## Results: minimum optical phonon frequency, bulk modulus and density of states near the Fermi level for crystals that contain scandium

I used VASP 6.6.1 with PBE to calculate the minimum optical phonon frequency, bulk modulus and density of states near the Fermi level of the 6 crystals that contain scandium in this table.

```
crystal          structure  min. optical phonon at Γ (cm⁻¹)  bulk modulus (GPa)  DOS within 0.2 eV of the Fermi level (states/eV per atom)
LaSc3                Fm-3m                               99                  46                                                        1.6
Sc3AlC               Pm-3m                              184                 101                                                        0.2
YSc2N3               P-3m1                              144                 182                                                        0.0
ScInO3    cubic perovskite                             -298                 124                                                        0.5
Sc3HfN4              Pm-3m                              192                 221                                                        0.1
ScSi4Sn3             Pm-3m                              -71                  67                                                        0.6
```

LaSc3 has the highest density of states near the Fermi level in the table, 1.6 states/eV per atom, and YSc2N3 has the lowest density of states near the Fermi level, 0.0 states/eV per atom. As a rule in this table, a higher bulk modulus goes together with a lower density of states near the Fermi level. ScInO3 and Sc3AlC go against this. ScInO3 has the higher bulk modulus of the two, 124 GPa compared with 101 GPa, but its density of states near the Fermi level, 0.5 states/eV per atom, is higher than the 0.2 states/eV per atom of Sc3AlC.

A negative entry in the phonon column marks an imaginary frequency. I take that as a sign that this form of the structure is not stable.